This entry lists 9 crystals that contain selenium together with their Young's moduli, which I obtained from CHGNet 0.3.0 calculations in the chgnet package. Unlike the other columns, the mean atomic mass needs no calculation, since the formula fixes it.

```json
[
  {"crystal": "Mg2CrSeO8", "structure": "Amm2", "Young's modulus (GPa)": 66.0, "mean atomic mass (u)": 25.6},
  {"crystal": "Mn2SeSO8", "structure": "Amm2", "Young's modulus (GPa)": 49.0, "mean atomic mass (u)": 29.1},
  {"crystal": "Ba2Fe2H2Se2O", "structure": "I4/mmm", "Young's modulus (GPa)": 48.1, "mean atomic mass (u)": 62.5},
  {"crystal": "Ba2Fe2Se2OF2", "structure": "I4/mmm", "Young's modulus (GPa)": 46.1, "mean atomic mass (u)": 66.5},
  {"crystal": "Ba2Fe2Se2Cl2O", "structure": "I4/mmm", "Young's modulus (GPa)": 43.9, "mean atomic mass (u)": 70.1},
  {"crystal": "CdSe", "structure": "zinc blende", "Young's modulus (GPa)": 37.5, "mean atomic mass (u)": 95.7},
  {"crystal": "Mg2SeS", "structure": "P-4m2", "Young's modulus (GPa)": 18.8, "mean atomic mass (u)": 39.9},
  {"crystal": "SnSe", "structure": "rock salt", "Young's modulus (GPa)": 8.1, "mean atomic mass (u)": 98.8},
  {"crystal": "HgSe", "structure": "zinc blende", "Young's modulus (GPa)": 6.3, "mean atomic mass (u)": 139.8}
]
```

Crystals with a higher Young's modulus mostly have a lower mean atomic mass, though not without exceptions. Ba2Fe2Se2OF2 does not fit this: its Young's modulus is higher than that of Mg2SeS (46.1 GPa against 18.8 GPa), yet its mean atomic mass is higher (66.5 u against 39.9 u). In this set the Young's modulus is lowest for HgSe (6.3 GPa) and highest for Mg2CrSeO8 (66.0 GPa). For the 5 entries that contain oxygen, the mean Young's modulus comes to 50.6 GPa, compared with 17.7 GPa for all others.